This table holds gap between filled and empty levels and maximum atomic spin moment for 9 point defects in crystals that contain chlorine. The calculations used PBE as implemented in GPAW.

| crystal | crystal structure | defect | gap between filled and empty levels (eV) | max. spin moment of an atom (μB) |
|---|---|---|---|---|
| BaSrCl2F2 | Imma | S-doped, cell of 24 atoms | 0.48 | 0.44 |
| MgCdPCl | I2_12_12_1 | Ge-doped, cell of 32 atoms | 0.35 | 0.14 |
| Pb2BrClF2 | P4mm | O-doped, cell of 24 atoms | 0.32 | 0.24 |
| CsTlICl | P4mm | 12.5% Se | 0.23 | 0.20 |
| KCl | rock salt | Cl vacancy, cell of 31 atoms | 0.20 | 0.01 |
| AlCl3 | – | 25% Ge, sheet | 0.19 | 0.21 |
| CaClF | Pmmn | 25% Se, +1.2% biaxial strain in the (100) plane | 0.04 | 0.35 |
| BaCl2 | fluorite | Ba vacancy, cell of 23 atoms | 0.00 | 0.09 |
| Cs2HfCl6 | Fm-3m | S-doped, cell of 36 atoms | 0.00 | 0.42 |

We see no clear link between the gap between filled and empty levels and the maximum atomic spin moment here. The mean maximum atomic spin moment is 0.34 μB for the 3 crystals that contain fluorine and 0.18 μB for the rest.